**Exercise: elastic constant C11, formation energy and elastic constant C12 for a set of crystals that contain phosphorus**

For this exercise we take 6 crystals that contain phosphorus and tabulate their elastic constant C11, formation energy and elastic constant C12. Every value was calculated with r2SCAN, using the unnamed plane-wave code.

```
crystal     structure  C11 (GPa)  formation energy (eV/atom)  C12 (GPa)
Ag3P        ReO3 type      129.7                        0.22       11.1
Ga2AsP          P-4m2      159.3                       -0.48       25.6
GaBP2           P-4m2      243.7                       -0.27       31.6
AlGa2In3P6       P31m      133.9                       -0.44       50.6
Al5InP6          P31m      155.2                       -0.68       59.2
NbP           WC type      276.8                       -1.10      113.4
```

The elastic constant C12 and the formation energy broadly move in opposite directions: the crystals with a higher elastic constant C12 are, for the most part, those with a lower formation energy. Compare GaBP2 with Ga2AsP: GaBP2 has the higher elastic constant C12, 31.6 GPa as against 25.6 GPa, and yet its formation energy (-0.27 eV/atom) is higher than that of Ga2AsP (-0.48 eV/atom). Of all the crystals listed, Ag3P has the highest formation energy (0.22 eV/atom) and NbP the lowest (-1.10 eV/atom).